The following table reports calculated values of the minimum direct gap and mean nearest-neighbour distance for 8 films with (010) faces, obtained at the PBEsol level in Quantum ESPRESSO.

\begin{tabular}{lrrrr}
\hline
crystal & crystal structure & film & minimum direct gap (eV) & mean nearest-neighbour distance (Å) \\
\hline
V2O5(010) & Pmmn & 5.8 Å & 1.931 & 1.69 \\
HfTiO4(010) & P2\_1/m & 7.7 Å & 3.898 & 1.85 \\
PbF2(010) & Pnma & 3.9 Å & 4.516 & 2.31 \\
ZrTiO4(010) & Pc & 14.9 Å & 3.023 & 1.91 \\
ZrHfO4(010) & Pc & 15.7 Å & 3.776 & 2.02 \\
CsInTe3(010) & P2\_1/c & 13.3 Å & 1.181 & 2.99 \\
MgGeN2(010) & Pna2\_1 & 9.9 Å & 2.176 & 1.88 \\
SrSO3(010) & P2\_1/m & 7.9 Å & 3.987 & 1.73 \\
\hline
\end{tabular}

At one end of the range of minimum direct gaps stands PbF2(010) with 4.516 eV, at the other CsInTe3(010) with 1.181 eV. Knowing the mean nearest-neighbour distance of a crystal in this set says little about its minimum direct gap, since the two vary without any evident pattern. The comparison of HfTiO4(010) and MgGeN2(010) is instructive: their mean nearest-neighbour distances, 1.85 Å and 1.88 Å, nearly coincide, yet their minimum direct gaps of 3.898 eV and 2.176 eV are clearly apart.